For 12 crystals of four elements, volume per atom and maximum atomic spin moment were computed using PBE in VASP 6.6.1, and the results are collected below. Unlike the other columns, the mean atomic mass needs no calculation, only the formula.

| crystal | structure | volume per atom (Å³) | mean atomic mass (u) | max. spin moment of an atom (μB) |
|---|---|---|---|---|
| Eu3LuCd2Hg2 | P-4m2 | 28.3 | 157.11 | 6.6 |
| MnZnTeO | P3m1 | 20.7 | 65.98 | 4.4 |
| NaSr2MnAs3 | Cm | 26.0 | 68.28 | 3.5 |
| CrRh3Sn2Pb3 | Fmmm | 21.1 | 135.53 | 3.1 |
| Zr6Mn7Ga8Sn8 | I4/mmm | 18.8 | 84.12 | 3.0 |
| V2MnCr3C8 | Pmm2 | 9.5 | 29.21 | 2.5 |
| La2AlFe2Sn | Pnma | 21.6 | 89.20 | 2.0 |
| Sc2Fe3NiSi4 | Pma2 | 13.2 | 42.85 | 1.4 |
| Hf2TiNbO8 | P-42m | 10.8 | 52.15 | 0.7 |
| NiCu3Pt2Ir3 | P31m | 13.7 | 135.13 | 0.6 |
| Zr9Cr3ReC | P6_3/mmc | 18.3 | 83.94 | 0.0 |
| YAl2GaNi | Pnma | 17.5 | 54.26 | 0.0 |

At 28.3 Å³, the volume per atom of Eu3LuCd2Hg2 is the largest in the set, while V2MnCr3C8 sits at the bottom with 9.5 Å³. A higher mean atomic mass tends to come with a larger volume per atom in this set. Compare NiCu3Pt2Ir3 with MnZnTeO. The mean atomic mass of NiCu3Pt2Ir3 is 135.13 u, that of MnZnTeO 65.98 u, and yet the volume per atom of NiCu3Pt2Ir3 (13.7 Å³) is smaller than that of MnZnTeO (20.7 Å³).